**Calculated maximum zone-centre phonon frequency without LO shift, shear modulus, Poisson's ratio and elastic constant C44 for crystals of space group F-43m**

Entries: 9 crystals of space group F-43m. Columns: maximum zone-centre phonon frequency without LO shift, shear modulus, Poisson's ratio and elastic constant C44, as calculated with PBEsol in Quantum ESPRESSO.

| crystal | max. phonon at Γ, no LO shift (cm⁻¹) | shear modulus (GPa) | Poisson's ratio | C44 (GPa) |
|---|---|---|---|---|
| LiMgCdPd | 355.9 | 28 | 0.3410 | 54 |
| Li2AgSn | 345.4 | 27 | 0.2896 | 51 |
| Be5Co | 994.5 | 141 | 0.1510 | 147 |
| TiAl2Ru | 379.8 | 55 | 0.3552 | 119 |
| Li2InAg | 358.9 | 22 | 0.3179 | 42 |
| MgZrTlIr | 281.6 | 35 | 0.3838 | 79 |
| ZrAl2Ru | 342.1 | 41 | 0.3811 | 95 |
| Li2AuSn | 346.5 | 29 | 0.3107 | 53 |
| HfAl2Ru | 335.6 | 33 | 0.4064 | 100 |

The maximum zone-centre phonon frequency without LO shift ranges from 281.6 cm⁻¹ for MgZrTlIr to 994.5 cm⁻¹ for Be5Co. In most cases a higher Poisson's ratio comes with a lower maximum zone-centre phonon frequency without LO shift.

TiAl2Ru and Li2AgSn run against this: TiAl2Ru has the higher Poisson's ratio (0.3552 against 0.2896), yet its maximum zone-centre phonon frequency without LO shift is higher, 379.8 cm⁻¹ against 345.4 cm⁻¹. The maximum zone-centre phonon frequency without LO shift drops steadily down the group: TiAl2Ru 379.8 cm⁻¹, ZrAl2Ru 342.1 cm⁻¹, HfAl2Ru 335.6 cm⁻¹.